We calculated the volume per atom and band gap of 6 crystals that contain phosphorus with r2SCAN+SOC as implemented in VASP 6.6.1, and the values are collected in the table.

\begin{tabular}{lrrr}
\hline
crystal & structure & volume per atom (Å³) & band gap (eV) \\
\hline
GaP & zinc blende & 20.3 & 1.8 \\
BP & zinc blende & 11.6 & 1.4 \\
InP & zinc blende & 25.7 & 1.0 \\
GaB2PN2 & P3m1 & 9.8 & 1.0 \\
InB2PN2 & P3m1 & 11.1 & 0.5 \\
AlB2PN2 & P3m1 & 9.6 & 0.3 \\
\hline
\end{tabular}

Among these crystals, the band gap reached its maximum of 1.8 eV for GaP and its minimum of 0.3 eV for AlB2PN2. In most cases, a larger band gap was accompanied by a larger volume per atom.

For BP and InP, the relation was reversed: BP had the larger band gap (1.4 eV, compared with 1.0 eV), yet its volume per atom (11.6 Å³) was smaller than that of InP (25.7 Å³). Averaged over the 3 crystals that contain nitrogen, the band gap was 0.6 eV, whereas the average over the rest was 1.4 eV.